# Worked example: band gap and effective electron mass of crystals of space group P1

Consider the following 10 crystals of space group P1. Their band gap and effective electron mass were calculated using SIESTA at the LDA level, and the results are given in the table. All geometries were taken from earlier relaxations with PBE. The mean atomic mass listed here is fixed by the formula and is not part of the computed data.

| crystal | band gap (eV) | electron mass (mₑ) | mean atomic mass (u) |
|---|---|---|---|
| Al5GaSb2As4 | 0.774 | 0.1 | 62.3 |
| AlGa2In3AsP5 | 0.641 | 0.1 | 61.7 |
| Al4Sb2AsP | 0.642 | 0.1 | 57.2 |
| Al5GaIn6As2P10 | 1.036 | 0.1 | 56.4 |
| Zn4SiGe3N8 | 2.037 | 0.2 | 38.7 |
| SiGe3N4O2 | 3.039 | 0.4 | 33.4 |
| Zn4Si3GeN8 | 2.840 | 0.3 | 33.2 |
| Na7LiB4O10 | 3.477 | 0.5 | 16.9 |
| Na2Li2B2O5 | 3.875 | 0.6 | 14.7 |
| NaLi7B4O10 | 4.280 | 0.7 | 12.5 |

Taking the 3 crystals that contain boron on their own, we find a mean effective electron mass of 0.6 mₑ. For the remainder the mean is 0.2 mₑ. Crystals with a larger band gap tend, on the whole, to have a larger effective electron mass as well.